For 10 crystals that contain yttrium, we calculated the elastic constant C33 and minimum direct gap with r2SCAN, using the unnamed code, and the results are collected in the table below.

| crystal | structure | C33 (GPa) | minimum direct gap (eV) |
|---|---|---|---|
| YCd4SbO4 | P4/mmm | 122.7 | 0.33 |
| YTlO3 | R32 | 166.1 | 1.75 |
| YAlO3 | R32 | 240.1 | 4.95 |
| YCuO2 | R-3m | 287.9 | 2.95 |
| YAlN2 | P-6m2 | 292.9 | 0.84 |
| Y3InN4 | I4/mmm | 295.9 | 1.34 |
| Y2Sc5InN8 | P4/mmm | 367.6 | 0.64 |
| Y2ScGaN4 | R-3m | 376.5 | 1.80 |
| YSc2N3 | I4/mmm | 377.9 | 0.67 |
| YGa2N3 | P-3m1 | 420.8 | 1.82 |

Within this table, the elastic constant C33 and the minimum direct gap show no clear relation to each other. The values of the minimum direct gap span from 0.33 eV, found for YCd4SbO4, to 4.95 eV, found for YAlO3. The elastic constant C33 of YCuO2 (287.9 GPa) is close to that of YAlN2 (292.9 GPa), whereas their minimum direct gap is clearly different (2.95 eV and 0.84 eV). For the 4 crystals that contain oxygen, the mean minimum direct gap comes to 2.50 eV, against 1.19 eV for all others.

These results do not indicate whether each crystal can be made in practice, and some of the structures exist only on paper.